# Change in volume per atom and substitution energy of copper-doped crystals

This table holds calculated change in volume per atom and substitution energy for 13 copper-doped crystals. The method is MACE-MPA-0+D3(BJ), the program MACE.

```
crystal     crystal structure                      defect  change in volume (%)  substitution energy (eV)
MgZnO2                  P-4m2  Cu-doped, cell of 32 atoms                  0.29                      4.91
ZnF2                   rutile  Cu-doped, cell of 24 atoms                 -0.41                      2.73
ZnGeO3                    R-3  Cu-doped, cell of 40 atoms                 -0.11                      2.42
MgZn2O3                    R3  Cu-doped, cell of 24 atoms                 -0.16                      2.42
GaSe                    P-6m2  Cu-doped, cell of 32 atoms                  0.03                      1.61
ZnS               zinc blende  Cu-doped, cell of 32 atoms                 -0.46                      1.55
MgZn3Se2S2               P3m1  Cu-doped, cell of 32 atoms                 -0.25                      1.50
ZnSiN2                    R3m  Cu-doped, cell of 28 atoms                 -1.12                      1.27
MgZnCd2Te4                I-4  Cu-doped, cell of 32 atoms                 -1.17                      0.94
ZnBe3SeO3                  Pm  Cu-doped, cell of 32 atoms                 -0.02                      0.78
ZnSnTe2                   R3m  Cu-doped, cell of 28 atoms                 -0.82                      0.77
NaCdSb                   Pnma  Cu-doped, cell of 24 atoms                 -2.82                      0.51
CdSiN2                    R3m  Cu-doped, cell of 28 atoms                 -3.02                     -0.33
```

In most cases, the crystals with the larger change in volume per atom also have the higher substitution energy. Cu-doped ZnBe3SeO3 and Cu-doped ZnF2 run against this: Cu-doped ZnBe3SeO3 has the larger change in volume per atom (-0.02 % against -0.41 %), yet its substitution energy is lower (0.78 eV against 2.73 eV).

Defect energies are for neutral defects, with atoms exchanged with the pure elements.